### Table of work function and density of states near the Fermi level for films that contain platinum

Here we collect calculated work function and density of states near the Fermi level for 8 films that contain platinum. The calculations used PBEsol and were run in SIESTA 5.4.2. All structures used here were first relaxed with r2SCAN.

```
crystal        crystal structure    film  work function (eV)  DOS within 0.2 eV of the Fermi level (states/eV per atom)
Cu3Pt(311)            Cu3Au type   5.5 Å                 4.6                                                       0.36
BaPtSi3(100)                I4mm   6.6 Å                 3.4                                                       0.53
LaPt2Si2(110)             P4/nmm   4.3 Å                 3.7                                                       0.66
CuPt2W(110)               P4/mmm   7.8 Å                 4.9                                                       0.68
LaInPt(10-10)              P-62m   6.6 Å                 2.3                                                       0.76
PtRu5(010)                  Pmmn  19.3 Å                 5.1                                                       1.09
PdPt(110)                 P4/mmm  13.6 Å                 5.4                                                       1.89
PdPt2(110)                I4/mmm   5.9 Å                 5.5                                                       2.06
```

Of all the crystals listed, PdPt2(110) has the highest density of states near the Fermi level, at 2.06 states/eV per atom. The lowest value belongs to Cu3Pt(311), at 0.36 states/eV per atom. Crystals with a higher density of states near the Fermi level mostly have a larger work function as well, though this is a tendency and not a strict rule. LaInPt(10-10) and Cu3Pt(311) go against this trend. LaInPt(10-10) has the higher density of states near the Fermi level of the two (0.76 states/eV per atom against 0.36 states/eV per atom), yet its work function (2.3 eV) is smaller than that of Cu3Pt(311) (4.6 eV).